The table lists 10 crystals of three elements together with their mean nearest-neighbour distance and density. All values were calculated with PET-MAD-S 1.6 in UPET.

| crystal | mean nearest-neighbour distance (Å) | density (g/cm³) |
|---|---|---|
| GeSiC2 (P6_3mc) | 1.907 | 4.6 |
| Ga3In2N5 (R3m) | 1.992 | 6.5 |
| Ga3InC3 (P-6m2) | 2.030 | 6.0 |
| Al3Sb2N (P3m1) | 2.288 | 4.2 |
| HfNiSi2 (Pmma) | 2.435 | 8.3 |
| AlGaCu (Fmmm) | 2.527 | 6.0 |
| Na2ZnGe (Cmcm) | 2.752 | 3.3 |
| Y2MgGe2 (P4/mbm) | 2.764 | 5.1 |
| Na4Br3F (Pm-3m) | 2.870 | 3.1 |
| Pb2SeS (Pmm2) | 2.983 | 7.7 |

The mean nearest-neighbour distance ranges from 1.907 Å for GeSiC2 to 2.983 Å for Pb2SeS. So Pb2SeS has the largest value, and GeSiC2 has the smallest. Does the mean nearest-neighbour distance follow the density? For these crystals, no clear pattern emerges.